### Table of density of states near the Fermi level and outward shift of the neighbours for titanium vacancies

This table holds calculated density of states near the Fermi level and outward shift of the neighbours for 12 titanium vacancies. I ran the calculations in the unnamed code at the PBEsol level.

```
crystal      crystal structure                                                                                defect  DOS within 0.4 eV of the Fermi level (states/eV per atom)  mean outward shift of neighbours (Å)
Zr2Ti3                      Cm                                            Ti vacancy (site 4 of 6), cell of 29 atoms                                                      1.323                                  0.00
TiNbCN                    C2/m                                                          Ti vacancy, cell of 31 atoms                                                      0.316                                  0.07
Ti4Ni3IrSi4                 Pm                            Ti vacancy (next to 2 Ir, 4 Ni and 5 Si), cell of 23 atoms                                                      0.703                                 -0.03
ZrHfTi4N6                 C2/m                                            Ti vacancy (site 1 of 2), cell of 23 atoms                                                      0.335                                  0.08
Ti4Si5Ge3                   C2                                            Ti vacancy (site 2 of 3), cell of 35 atoms                                                      0.416                                 -0.04
TiCrC2                    R-3m                                                          Ti vacancy, cell of 27 atoms                                                      0.497                                 -0.02
Ti4Al2WC3                  R3m                                            Ti vacancy (site 1 of 4), cell of 39 atoms                                                      0.364                                  0.03
TiAlPt2                 P4/mmm                   Ti vacancy, −1% biaxial strain in the (001) plane, cell of 47 atoms                                                      0.631                                 -0.03
Ti2Si3Ge                    C2                                  Ti vacancy (next to 2 Ge and 8 Si), cell of 35 atoms                                                      0.408                                 -0.04
Hf3Ti2Ga3             P6_3/mcm                                                          Ti vacancy, cell of 31 atoms                                                      0.934                                 -0.03
HfTi3CN3                   R3m  Ti vacancy (site 1 of 3), +4.5% biaxial strain in the (0001) plane, cell of 31 atoms                                                      0.299                                  0.10
Ti3CN2                    C2/m                                            Ti vacancy (site 1 of 4), cell of 35 atoms                                                      0.280                                  0.08
```

I find that a larger outward shift of the neighbours usually goes with a lower density of states near the Fermi level here. The tendency does not hold for the Ti vacancy in Zr2Ti3 and the Ti vacancy in Ti2Si3Ge. The outward shift of the neighbours of the Ti vacancy in Zr2Ti3 is larger (0.00 Å against -0.04 Å), but its density of states near the Fermi level (1.323 states/eV per atom) is higher than that of the Ti vacancy in Ti2Si3Ge (0.408 states/eV per atom).